### Table of density, volume per atom and formation energy for crystals that contain sulfur

I used UPET with PET-OMat-S to calculate the density, volume per atom and formation energy of 17 crystals that contain sulfur. The table collects the results.

| crystal | structure | density (g/cm³) | volume per atom (Å³) | formation energy (eV/atom) |
|---|---|---|---|---|
| Hg4As2S | P4/mmm | 9.116 | 25.614 | 0.20 |
| AuBiS2 | Amm2 | 8.745 | 22.314 | −0.04 |
| Ga2CS | R3m | 4.630 | 16.453 | −0.05 |
| Tl3AsS3 | R3m | 6.351 | 29.291 | −0.32 |
| Sn3TeSeS | P3m1 | 5.765 | 28.550 | −0.37 |
| Cd3HgSe2S2 | Pmm2 | 5.595 | 28.193 | −0.51 |
| FeS2 | Pnnm | 4.895 | 13.565 | −0.52 |
| Al3CuAs2S2 | P-4m2 | 3.542 | 21.008 | −0.62 |
| Zn2CdSeS2 | I-4m2 | 4.601 | 23.232 | −0.71 |
| Zn3CdS4 | P-43m | 4.198 | 21.596 | −0.76 |
| Zn4CdS5 | P3m1 | 4.160 | 21.326 | −0.76 |
| Al2Cu2SeS3 | C2 | 3.794 | 19.490 | −0.77 |
| MgCdTeS | R3m | 4.167 | 29.528 | −0.82 |
| Zr4Se3S | Pm-3m | 6.627 | 19.854 | −1.07 |
| Zr2TiSnS8 | C2/m | 3.611 | 23.206 | −1.14 |
| Ti2SeS | P-6m2 | 5.363 | 16.006 | −1.26 |
| KLuTeS | R3m | 5.232 | 29.654 | −1.58 |

In this table the largest volume per atom belongs to KLuTeS, with 29.654 Å³, and the smallest volume per atom to FeS2, with 13.565 Å³. In these data the density shows no clear dependence on the volume per atom. Mean atomic mass divided by volume per atom gives the density. In the units used here, u and Å³, the quotient times 1.6605 is the density in g/cm³. The 3 crystals that contain tellurium have a mean volume per atom of 29.244 Å³, the others one of 21.511 Å³. The crystals Al2Cu2SeS3 and Zr4Se3S have nearly the same volume per atom (19.490 Å³ and 19.854 Å³), but their density differs clearly: 3.794 g/cm³ against 6.627 g/cm³.